## Defect formation energy and density of states near the Fermi level across aluminium vacancies

For 8 aluminium vacancies, the defect formation energy and density of states near the Fermi level given below were calculated at the PBE level using VASP.

```
crystal	crystal structure	defect	defect formation energy (eV)	DOS within 0.4 eV of the Fermi level (states/eV per atom)
Zn3Al5Au4	P-42m	Al vacancy (site 1 of 4), cell of 23 atoms	1.4	0.34
ScHf3Al12	P4mm	Al vacancy (site 1 of 8), cell of 31 atoms	2.0	0.35
Al3Ni2	P-3m1	Al vacancy (11-fold site), cell of 29 atoms	1.9	0.37
TiTaAl4	Amm2	Al vacancy (site 2 of 4), cell of 35 atoms	1.6	0.45
Ta3Al5	Pmmm	Al vacancy (site 3 of 4), cell of 31 atoms	1.4	0.50
TiAl2Co3	Pmma	Al vacancy (site 1 of 2), cell of 23 atoms	3.2	0.51
Ti2AlC	P6_3/mmc	Al vacancy, cell of 31 atoms	2.9	0.52
Sc4Al2CuIr	R-3m	Al vacancy, +0.5% biaxial strain in the (0001) plane, cell of 31 atoms	1.1	0.65
```

The density of states near the Fermi level ranges from 0.34 states/eV per atom for the Al vacancy in Zn3Al5Au4 to 0.65 states/eV per atom for the Al vacancy in Sc4Al2CuIr. Comparing density of states near the Fermi level with defect formation energy across the table reveals no clear trend.

Each defect is taken to be neutral, and the reference for exchanged atoms is the pure elements.